### Point defects in crystals that contain oxygen: maximum atomic spin moment and maximum gap near the Fermi level

For this report I calculated the maximum atomic spin moment and maximum gap near the Fermi level of 11 point defects in crystals that contain oxygen, using AM05 in Quantum ESPRESSO, and the results are gathered in the table below. The geometries come from an earlier relaxation with r2SCAN.

| crystal | crystal structure | defect | max. spin moment of an atom (μB) | max. gap near the Fermi level (eV) |
|---|---|---|---|---|
| BPO4 | I-4 | Hg-doped, cell of 48 atoms | 0.186 | 4.023 |
| ZrSi3O8 | Cmmm | Si vacancy (site 2 of 2), cell of 23 atoms | 0.515 | 3.872 |
| SrWO4 | I4_1/a | 12.5% N | 0.505 | 3.047 |
| LaScSi2O7 | C2 | 14.3% N | 0.505 | 3.004 |
| ScVO4 | I4_1/a | 25% Pb | 0.152 | 2.202 |
| Na3BiO4 | P2/c | Sn-doped, cell of 32 atoms | 0.393 | 1.740 |
| CaSnO3 | R-3 | Bi-doped, cell of 40 atoms | 0.150 | 1.517 |
| HfVO4 | Pmn2_1 | V-on-Hf antisite, cell of 24 atoms | 0.908 | 1.153 |
| Bi2SeO2 | I4/mmm | Li-doped, cell of 25 atoms | 0.001 | 1.029 |
| KTaO3 | cubic perovskite | 16.7% N | 0.570 | 0.830 |
| PbTiO3 | P4mm | 25% In | 0.164 | 0.778 |

For these crystals, the maximum atomic spin moment and the maximum gap near the Fermi level seem to vary independently of each other. Hg-doped BPO4 comes out with the largest maximum gap near the Fermi level in the table, 4.023 eV, whilst PbTiO3 with 25% In has the smallest maximum gap near the Fermi level, 0.778 eV.